Table of Sommerfeld coefficient and quasiparticle mass enhancement for crystals of space group P3m1

This table holds calculated Sommerfeld coefficient and quasiparticle mass enhancement for 8 crystals of space group P3m1. The calculations used PBEsol+DMFT and were run in w2dynamics 1.1.5 on the bands of Quantum ESPRESSO 7.5. The crystal structures used here had been relaxed beforehand with r2SCAN+rVV10. DMFT describes the paramagnet at 600 K.

| crystal | Sommerfeld coefficient γ (mJ/(K²·mol of atoms)) | mass enhancement |
|---|---|---|
| Mo2Te2SeS | 0.303 | 1.077 |
| TiMoSe2S2 | 0.386 | 1.093 |
| Ti2TeSe2S | 0.815 | 1.134 |
| TiPt2Te3Se3 | 1.069 | 1.201 |
| TiMoTe2S2 | 1.199 | 1.151 |
| Pt2MoTe3Se3 | 1.913 | 1.767 |
| Nb2Te2SeS | 3.615 | 1.162 |
| V2TeSe2S | 5.732 | 1.795 |

Crystals with a larger Sommerfeld coefficient mostly have a larger quasiparticle mass enhancement as well. Against this trend, TiMoTe2S2 has a quasiparticle mass enhancement of 1.151, which is smaller than the 1.201 of TiPt2Te3Se3, although its Sommerfeld coefficient of 1.199 mJ/(K²·mol of atoms) is larger than the 1.069 mJ/(K²·mol of atoms) of TiPt2Te3Se3.

In this set, V2TeSe2S has the largest Sommerfeld coefficient and Mo2Te2SeS the smallest Sommerfeld coefficient, with values of 5.732 mJ/(K²·mol of atoms) and 0.303 mJ/(K²·mol of atoms). The 4 crystals that contain titanium have a mean Sommerfeld coefficient of 0.867 mJ/(K²·mol of atoms), the others a mean of 2.891 mJ/(K²·mol of atoms).